### Overview of the transverse speed of sound and Poisson's ratio of crystals of space group C2

This table gives the transverse speed of sound and Poisson's ratio of 14 crystals of space group C2. All values were calculated with MACE-MPA-0 using MACE.

| crystal | transverse speed of sound (km/s) | Poisson's ratio |
|---|---|---|
| Ta2WSi4Ge2 | 3.781 | 0.245 |
| Li4ZrHfO6 | 3.515 | 0.241 |
| Ta3NbP4 | 3.530 | 0.251 |
| TiTa2Si4Ge2 | 3.988 | 0.229 |
| MgGe2SnO7 | 3.202 | 0.335 |
| ScInSi2O7 | 3.992 | 0.311 |
| ZrTiGe4O12 | 3.187 | 0.277 |
| SrCaAg4O4 | 1.191 | 0.392 |
| SiSn3O8 | 2.849 | 0.311 |
| ZrHfTi2Cr2N6 | 3.539 | 0.311 |
| Ti7CrCN3 | 4.365 | 0.260 |
| Al2Ga3InSb4As2 | 1.615 | 0.351 |
| Hf2NbAl3C6 | 3.705 | 0.277 |
| GeC3O8 | 4.382 | 0.140 |

Of the crystals in the table, GeC3O8 has the highest transverse speed of sound (4.382 km/s) and SrCaAg4O4 the lowest (1.191 km/s). In general, the transverse speed of sound is lower where the Poisson's ratio is higher, though not in every case. For ScInSi2O7 and Li4ZrHfO6, the trend is reversed: ScInSi2O7 has the higher Poisson's ratio of the two (0.311 and 0.241), but the transverse speed of sound of ScInSi2O7 (3.992 km/s) is higher than that of Li4ZrHfO6 (3.515 km/s). Separating the 3 crystals that contain carbon from the rest gives mean transverse speeds of sound of 4.151 km/s and 3.126 km/s, respectively.